A table of maximum atomic spin moment, volume per atom and formation energy for crystals that contain oxygen

Using PBE+U in VASP, we obtained the maximum atomic spin moment, volume per atom and formation energy of 9 crystals that contain oxygen. The table shows them.

```
crystal      structure  max. spin moment of an atom (μB)  volume per atom (Å³)  formation energy (eV/atom)
V3Tl2O8           P4bm                              1.02                 18.00                       -2.14
BaVI6O18            P1                              1.01                 16.61                       -1.24
KCoAs3O9            Cc                              2.75                 15.83                       -1.71
CaLaV3O7          P2_1                              1.91                 14.62                       -2.86
Zn3Fe4O6F6       I-42m                              4.13                 14.57                       -1.76
Na2VOF5           P3_1                              0.00                 13.39                       -2.90
Mg2CrNO6          Cmcm                              2.91                 11.55                       -1.72
MnCr8Ni3O16       Pmm2                              4.56                 10.93                       -2.12
CrFeO3             R-3                              4.26                 10.36                       -2.03
```

Maximum atomic spin moment and formation energy vary without a clear pattern across the table. The highest formation energy in the table belongs to BaVI6O18 (-1.24 eV/atom). The lowest formation energy belongs to Na2VOF5 (-2.90 eV/atom). V3Tl2O8 and BaVI6O18 have nearly the same maximum atomic spin moment, 1.02 μB and 1.01 μB. Their formation energies differ clearly: -2.14 eV/atom and -1.24 eV/atom.